Calculated distance to the site's neighbours and change in volume per atom of point defects in crystals that contain tantalum

Calculations with PET-OMAD-S+D3(BJ) in UPET give the distance to the site's neighbours and change in volume per atom for each of the 7 point defects in crystals that contain tantalum in the table.

\begin{tabular}{lrrrr}
\hline
crystal & crystal structure & defect & mean distance to neighbours (Å) & change in volume (\%) \\
\hline
KNaTa2O6 & P4/mmm & W-doped, cell of 30 atoms & 1.9317 & -0.8 \\
Ta2O5 & C2/c & Au-doped, cell of 42 atoms & 1.9839 & -0.6 \\
Ta2NbVC2 & P3m1 & 16.7\% Ti & 2.1028 & 0.6 \\
TaNb2P3 & C2 & 12.5\% Mo & 2.4617 & -0.8 \\
TaNbP2 & Cm & 25\% Ti & 2.4631 & -0.5 \\
TaP & I4\_1md & S-doped, cell of 36 atoms & 2.4852 & -0.2 \\
K3TaO8 & I-42m & Na-doped, cell of 24 atoms & 2.6227 & -3.3 \\
\hline
\end{tabular}

In this table, the distance to the site's neighbours and the change in volume per atom show no clear relation to each other.